**Computed work function and net spin moment per atom of films with (110) faces**

We compute the work function and net spin moment per atom of 18 films with (110) faces with PBEsol, using Quantum ESPRESSO, and collect the results in the table.

```
crystal         crystal structure                    film  work function (eV)  net moment per atom (μB)
Fe(110)                       bcc                   3.9 Å               4.988                      2.61
Mn2PdPt(110)                 Pmmm                   4.4 Å               4.564                      2.29
FeCo(110)               CsCl type                   9.9 Å               5.025                      2.25
FeNi(110)                  P4/mmm                   5.3 Å               4.775                      1.78
Fe2NiPt(110)                 Pmmm                   6.4 Å               5.127                      1.71
ZnCrFeCo(110)               F-43m                   4.1 Å               4.628                      1.62
Fe2RuPb(110)              Heusler                   4.3 Å               4.355                      1.52
Fe3Si(110)                  Fm-3m                   7.8 Å               4.928                      1.46
MnAu4(110)                   I4/m                   4.6 Å               5.066                      0.84
AlFe(110)               CsCl type                   8.0 Å               4.670                      0.70
MnCoNi2B2(110)               Fmm2                   7.2 Å               4.601                      0.60
Ni4AuPt(110)                    –  8 Å, Au at the surface               5.163                      0.51
NiPt(110)                  P4/mmm                   7.6 Å               5.392                      0.50
HfTiCrN3(110)                I4mm                   8.6 Å               3.071                      0.44
FeW3(110)                   Fm-3m                   4.4 Å               4.775                      0.39
Ti2In3N5(110)                   –  8 Å, Ti at the surface               3.447                      0.09
V2MnFe(110)                P4/mmm                   8.0 Å               4.800                      0.07
CoSi2(110)                 P4/mmm                   9.5 Å               4.775                      0.00
```

Sorting by the net spin moment per atom leaves the work function without any clear pattern. NiPt(110) shows the largest work function in the table (5.392 eV), while HfTiCrN3(110) shows the smallest (3.071 eV).